## Summary of density of states near the Fermi level, band gap and surface energy for films that contain sulfur

For 7 films that contain sulfur we calculated the density of states near the Fermi level, band gap and surface energy with PBEsol in FLEUR MaX-R8.1. The values are set out in the following table.

| crystal | crystal structure | film | DOS within 0.2 eV of the Fermi level (states/eV per atom) | band gap (eV) | surface energy (J/m²) |
|---|---|---|---|---|---|
| EuS(110) | rock salt | 12.1 Å | 1.4 | 0.000 | 1.05 |
| TiS(11-20) | WC type | 11.3 Å | 0.8 | 0.000 | 2.01 |
| LuS(110) | rock salt | 9.4 Å | 0.7 | 0.000 | 1.24 |
| ScS(001) | rock salt | 15.4 Å | 0.5 | 0.000 | 0.60 |
| CuS(0001) | P6_3/mmc | 21.6 Å | 0.2 | 0.000 | 0.70 |
| MgHgS2(110) | P4/mmm | 5.3 Å | 0.2 | 0.000 | 0.34 |
| Cd2SeS(110) | P4/mmm | 8.3 Å | 0.1 | 0.000 | 0.35 |

Of the crystals listed, TiS(11-20) has the highest surface energy (2.01 J/m²) and MgHgS2(110) the lowest (0.34 J/m²). There is a general tendency for the surface energy to be higher where the density of states near the Fermi level is higher. Compare EuS(110) with TiS(11-20): density of states near the Fermi level 1.4 states/eV per atom against 0.8 states/eV per atom, surface energy 1.05 J/m² against 2.01 J/m². Here the higher density of states near the Fermi level comes with a lower surface energy, contrary to the tendency.